## Results for crystals of space group C2/m that contain sulfur: band gaps

For 8 crystals of space group C2/m that contain sulfur we calculated the band gaps with PBE in VASP 6.6.1, and the results are in the table below. These calculations start from structures that had already been relaxed with PBEsol. Unlike the other columns, the mean atomic mass needs no calculation beyond the formula.

```json
[
  {"crystal": "Ge2SeS", "mean atomic mass (u)": 64.07, "band gap (eV)": 0.000},
  {"crystal": "Pb4TeSe2S", "mean atomic mass (u)": 143.30, "band gap (eV)": 0.389},
  {"crystal": "Sr3Ir2S7", "mean atomic mass (u)": 72.64, "band gap (eV)": 0.000},
  {"crystal": "CdSbS2Br", "mean atomic mass (u)": 75.64, "band gap (eV)": 1.625},
  {"crystal": "Pb2SeS", "mean atomic mass (u)": 131.36, "band gap (eV)": 0.274},
  {"crystal": "Pb2TeS", "mean atomic mass (u)": 143.51, "band gap (eV)": 0.502},
  {"crystal": "Sr3Nb2S7", "mean atomic mass (u)": 56.09, "band gap (eV)": 0.000},
  {"crystal": "Pb6Te3Se2S", "mean atomic mass (u)": 151.33, "band gap (eV)": 0.486}
]
```

On the whole, the mean atomic mass and the band gap go up together: a higher mean atomic mass tends to come with a larger band gap. Pb4TeSe2S and CdSbS2Br go the other way. Although the mean atomic mass of Pb4TeSe2S (143.30 u) is higher than that of CdSbS2Br (75.64 u), the band gap of Pb4TeSe2S (0.389 eV) is smaller than that of CdSbS2Br (1.625 eV).